This table holds surface energy and mean nearest-neighbour distance for 7 films with (010) faces, all calculated in UPET at the PET-MAD-S 1.6 level.

| crystal | crystal structure | film | surface energy (J/m²) | mean nearest-neighbour distance (Å) |
|---|---|---|---|---|
| Lu2Se3(010) | Immm | 11.0 Å | 0.456 | 2.7207 |
| Pd3P(010) | Pnma | 11.1 Å | 1.449 | 2.3227 |
| Pb3TeSe2(010) | P2_1/m | 6.6 Å | 0.478 | 2.8289 |
| Sb2Te3(010) | Immm | 12.5 Å | 0.198 | 2.9398 |
| TaNbSe3(010) | P2_1/m | 5.2 Å | 0.821 | 2.5308 |
| MoGe2(010) | Pnma | 6.9 Å | 1.860 | 2.5433 |
| Al3GaSb3P(010) | Cm | 10.6 Å | 0.631 | 2.5051 |

MoGe2(010) has the highest surface energy, 1.860 J/m². Sb2Te3(010) has the lowest, 0.198 J/m². A larger mean nearest-neighbour distance generally goes with a lower surface energy, though not in every case.

MoGe2(010) and Al3GaSb3P(010) go against this tendency. MoGe2(010) has the larger mean nearest-neighbour distance (2.5433 Å against 2.5051 Å), yet its surface energy is higher: 1.860 J/m² against 0.631 J/m². The mean nearest-neighbour distance of TaNbSe3(010) and MoGe2(010) is almost equal, 2.5308 Å and 2.5433 Å. Their surface energy differs clearly: 0.821 J/m² against 1.860 J/m².